For 10 crystals that contain titanium, the table gives the density, Fermi velocity and basal-plane product of resistivity and mean free path as calculated with PBEsol. The calculations were run in Quantum ESPRESSO.

| crystal | density (g/cm³) | mean Fermi velocity (×10⁵ m/s) | basal-plane product of resistivity and mean free path (×10⁻¹⁶ Ω m²) |
|---|---|---|---|
| TiN (rock salt) | 5.53 | 7.4 | 5.985 |
| Ti2AlMo (P4/mmm) | 5.80 | 3.6 | 10.422 |
| TiCu (P4/mmm) | 6.78 | 3.8 | 4.706 |
| TiAl2 (P-3m1) | 3.46 | 3.9 | 6.947 |
| HfTiN2 (R3m) | 8.06 | 4.8 | 13.043 |
| TiTaAlRh (P4mm) | 9.59 | 3.0 | 12.441 |
| Ti2Pd (I4/mmm) | 7.19 | 4.2 | 10.210 |
| TiCuRu2 (P4/mmm) | 9.89 | 2.9 | 6.992 |
| TiAlW2 (P4/mmm) | 11.90 | 4.1 | 17.137 |
| HfTiSiC (R3m) | 7.89 | 4.8 | 12.094 |

The basal-plane product of resistivity and mean free path ranges from 4.706 ×10⁻¹⁶ Ω m² for TiCu to 17.137 ×10⁻¹⁶ Ω m² for TiAlW2. Crystals with a larger basal-plane product of resistivity and mean free path mostly have a higher density as well. Compare HfTiSiC and TiCuRu2: the basal-plane product of resistivity and mean free path is larger for HfTiSiC (12.094 ×10⁻¹⁶ Ω m², against 6.992 ×10⁻¹⁶ Ω m²), but the density is lower (7.89 g/cm³, against 9.89 g/cm³). TiAl2 and TiCuRu2 are a useful pair here: almost the same basal-plane product of resistivity and mean free path (6.947 ×10⁻¹⁶ Ω m² versus 6.992 ×10⁻¹⁶ Ω m²), but a clearly different density (3.46 g/cm³ versus 9.89 g/cm³).